# Computed elastic constant C33, mean nearest-neighbour distance and maximum zone-centre phonon frequency without LO shift of crystals of three elements

Here are 10 crystals of three elements with their elastic constant C33, mean nearest-neighbour distance and maximum zone-centre phonon frequency without LO shift, calculated with PBEsol using GPAW.

```
crystal            C33 (GPa)  mean nearest-neighbour distance (Å)  max. phonon at Γ, no LO shift (cm⁻¹)
Ge4TeSe3 (R3m)            57                                2.678                                   143
BaNa2S2 (P-3m1)           58                                2.878                                   220
TiSiC2 (P-4m2)           300                                1.939                                   760
AlW3C2 (P6_3/mmc)        400                                2.228                                   665
AlGa2As3 (I-4m2)         109                                2.461                                   372
ZnSiN2 (P3m1)            400                                1.783                                  1013
BaMg2As2 (P-3m1)          92                                2.826                                   266
MgPbS2 (P4/mmm)          151                                2.805                                   206
LiLaAg2 (P4/mmm)          59                                3.079                                   233
GaInS3 (R32)             135                                2.480                                   354
```

There is a tendency for a higher maximum zone-centre phonon frequency without LO shift to come with a higher elastic constant C33. BaMg2As2 doesn't follow this. Its maximum zone-centre phonon frequency without LO shift is higher than that of MgPbS2 (266 cm⁻¹ against 206 cm⁻¹), yet its elastic constant C33, 92 GPa, is lower than the 151 GPa of MgPbS2.